The density of states near the Fermi level and change in volume per atom of antimony-doped crystals that contain sulfur

This table collects the density of states near the Fermi level and change in volume per atom of 6 antimony-doped crystals that contain sulfur. Each value was calculated in VASP with PBE+D3(BJ).

```
crystal,crystal structure,defect,DOS within 0.4 eV of the Fermi level (states/eV per atom),change in volume (%)
TaMoSeS3,P3m1,"Sb-doped, cell of 24 atoms",0.458,4.06
NbMoS4,Pmma,"Sb-doped, cell of 24 atoms",0.390,3.04
Sn2TeS3,P3m1,"Sb-doped, cell of 24 atoms",0.265,1.79
TaMoSe3S,P3m1,"Sb-doped, cell of 24 atoms",0.380,1.58
Pt3Te2Se3S,P3m1,"Sb-doped, cell of 36 atoms",0.331,0.69
ReMoSeS3,P3m1,"Sb-doped, −3% biaxial strain in the (0001) plane, cell of 24 atoms",0.228,0.32
```

The change in volume per atom ranges from 0.32 % for Sb-doped ReMoSeS3 to 4.06 % for Sb-doped TaMoSeS3. Crystals with a larger change in volume per atom tend to have a higher density of states near the Fermi level as well. One counterexample is Sb-doped Sn2TeS3, whose change in volume per atom of 1.79 % is larger than that of Sb-doped TaMoSe3S (1.58 %). Its density of states near the Fermi level of 0.265 states/eV per atom is nevertheless lower than the 0.380 states/eV per atom found for Sb-doped TaMoSe3S.